The defect formation energy and maximum gap near the Fermi level in this table came from PBEsol calculations run in VASP, one for each of the 12 point defects in crystals that contain gallium.

```
crystal       crystal structure                                                                         defect  defect formation energy (eV)  max. gap near the Fermi level (eV)
CaGa2S4                    Cccm                                            Ga-on-Ca antisite, cell of 28 atoms                          5.01                                 1.9
AlGaIn2P4                   I-4                                                   Al vacancy, cell of 31 atoms                          4.73                                 1.1
GaAlP2                      R3m         Ga vacancy, +4.5% biaxial strain in the (0001) plane, cell of 27 atoms                          4.62                                 0.9
Ga2AsP                      R3m                            Ga vacancy (next to 1 As and 3 P), cell of 31 atoms                          3.74                                 0.9
Al5Ga3Te4Se4                  –                              Se vacancy (site 2 of 3), sheet, cell of 31 atoms                          3.31                                 0.8
Sc5GaN6                    Amm2                                      N vacancy (site 5 of 6), cell of 23 atoms                          2.71                                 0.7
Sc3Ga2InN6                   Cm                                      N vacancy (site 2 of 6), cell of 23 atoms                          2.06                                 0.5
GaInAs2                     R3m                           As vacancy (next to 1 Ga and 3 In), cell of 27 atoms                          1.83                                 0.4
GaIn3P4                   P-43m                                               H interstitial, cell of 33 atoms                          1.53                                 0.7
AlGa2InP4                  Amm2                                            Al-on-In antisite, cell of 32 atoms                         -0.92                                 1.2
AlGaSbP                      Cm  P-on-Sb antisite, −1.5% biaxial strain in the (10-10) plane, cell of 36 atoms                         -0.95                                 0.3
Al4GaIn7N12                P3m1                              Ga-on-In antisite (site 1 of 3), cell of 24 atoms                         -1.17                                 0.5
```

There was a rough trend: a higher defect formation energy tended to come with a larger maximum gap near the Fermi level. The Se vacancy in Al5Ga3Te4Se4 and the Al-on-In antisite in AlGa2InP4 were among the cases that broke the trend. With 3.31 eV, the Se vacancy in Al5Ga3Te4Se4 had a defect formation energy that was higher than the -0.92 eV of the Al-on-In antisite in AlGa2InP4, and still its maximum gap near the Fermi level of 0.8 eV was smaller than the 1.2 eV of the Al-on-In antisite in AlGa2InP4. The N vacancy in Sc3Ga2InN6 and the H interstitial in GaIn3P4 broke the pattern too: the N vacancy in Sc3Ga2InN6 had the higher defect formation energy, 2.06 eV against 1.53 eV, yet its maximum gap near the Fermi level was smaller, 0.5 eV against 0.7 eV. Of all the crystals, the Ga-on-Ca antisite in CaGa2S4 had the highest defect formation energy, 5.01 eV, and the Ga-on-In antisite in Al4GaIn7N12 had the lowest defect formation energy, -1.17 eV. We treated the defects as neutral. Their energies assumed that atoms were exchanged with the pure elements.